# Crystals of space group Cmmm that contain nickel and their calculated volume per atom, density of states near the Fermi level, density and net spin moment per atom

The table below gives volume per atom, density of states near the Fermi level, density and net spin moment per atom for 16 crystals of space group Cmmm that contain nickel. All values were obtained from PBEsol calculations carried out in VASP.

```
crystal,volume per atom (Å³),DOS within 0.2 eV of the Fermi level (states/eV per atom),density (g/cm³),net moment per atom (μB)
Ni2PdPt,12.705,1.6,13.688,0.5
CoNi2Pt,11.774,1.4,13.095,0.8
MnNi5Pt2,11.906,1.4,12.877,0.9
Fe2NiPt,12.211,0.6,12.425,1.6
Ni5Pd2Pt,12.154,1.6,11.978,0.6
Co2NiRu3,11.820,1.2,11.234,0.3
InCo2Ni,12.648,1.6,9.564,0.7
GdCoNi4,13.150,1.2,9.491,1.6
Co2NiCu,10.620,1.2,9.386,0.9
CrNi5,10.467,1.5,9.134,0.2
MnNi7,10.601,1.4,9.120,0.9
FeNi3,10.587,1.1,9.094,1.1
MnNi5,10.655,1.2,9.049,1.0
Fe3Co2Ni,10.938,0.9,8.707,2.0
Mn3Co2Ni,11.383,0.8,8.300,2.1
CrNiF4,11.453,0.6,4.511,0.8
```

The net spin moment per atom ranges from 0.2 μB for CrNi5 to 2.1 μB for Mn3Co2Ni. A higher density of states near the Fermi level is mostly accompanied by a smaller net spin moment per atom in this set, though not in every case.

Compared with CrNiF4, GdCoNi4 has a higher density of states near the Fermi level (1.2 states/eV per atom versus 0.6 states/eV per atom) but a net spin moment per atom that is larger (1.6 μB versus 0.8 μB), contrary to the general tendency. The 3 crystals that contain iron have a mean net spin moment per atom of 1.6 μB, the others one of 0.9 μB.